I ran SevenNet-0 calculations in SevenNet 0.13.0 for 14 crystals of three elements, and the table gives the formation energy, mean nearest-neighbour distance and density that came out of them. The mean atomic mass is given by the formula and does not depend on the calculations.

| crystal | structure | mean atomic mass (u) | formation energy (eV/atom) | mean nearest-neighbour distance (Å) | density (g/cm³) |
|---|---|---|---|---|---|
| Co2RhIr | R-3m | 103 | 0.0636 | 2.57 | 13.6 |
| CuAu2Sn3 | R-3c | 136 | -0.1327 | 2.74 | 10.1 |
| LaMgGa | P-6m2 | 78 | -0.4306 | 2.99 | 5.0 |
| Si3Ge3N8 | P-6 | 30 | -0.6244 | 1.77 | 4.2 |
| GaAl3N4 | R-3m | 26 | -0.9917 | 2.04 | 5.0 |
| LiCuCl2 | R-3m | 35 | -1.0750 | 2.55 | 3.5 |
| Zn3CdO4 | Cm | 47 | -1.3351 | 2.03 | 5.7 |
| ZrHfS4 | P-4m2 | 66 | -1.3907 | 2.57 | 5.3 |
| MgZnO2 | Pmmn | 30 | -2.0398 | 2.13 | 5.1 |
| SrGe2O5 | P-1 | 39 | -2.0883 | 1.89 | 5.2 |
| Mg4Zn3O7 | R-3m | 29 | -2.1343 | 2.14 | 4.9 |
| HfCdO3 | Cm | 68 | -2.4624 | 2.11 | 8.7 |
| RbNa3F4 | Imma | 29 | -2.5568 | 2.47 | 2.9 |
| ScTaO4 | Cmmm | 48 | -3.2007 | 2.01 | 6.6 |

I find the highest density for Co2RhIr, 13.6 g/cm³, and the lowest for RbNa3F4, 2.9 g/cm³. A higher mean atomic mass usually goes with a higher density here. LaMgGa and Zn3CdO4 go against this: with 78 u against 47 u, LaMgGa has the higher mean atomic mass, while its density (5.0 g/cm³) is lower than that of Zn3CdO4 (5.7 g/cm³). Compared with Zn3CdO4, LaMgGa has the heavier atoms and still the lower density, because its volume per atom of 25.5 Å³ exceeds the 13.5 Å³ of Zn3CdO4. Comparing LiCuCl2 with GaAl3N4 gives another exception. With 35 u against 26 u, the mean atomic mass of LiCuCl2 is higher, whereas its density is lower: 3.5 g/cm³ against 5.0 g/cm³. LiCuCl2 is the less dense of the two although its atoms are heavier. The reason is that they take up more room, 16.7 Å³ per atom against 8.6 Å³ for GaAl3N4.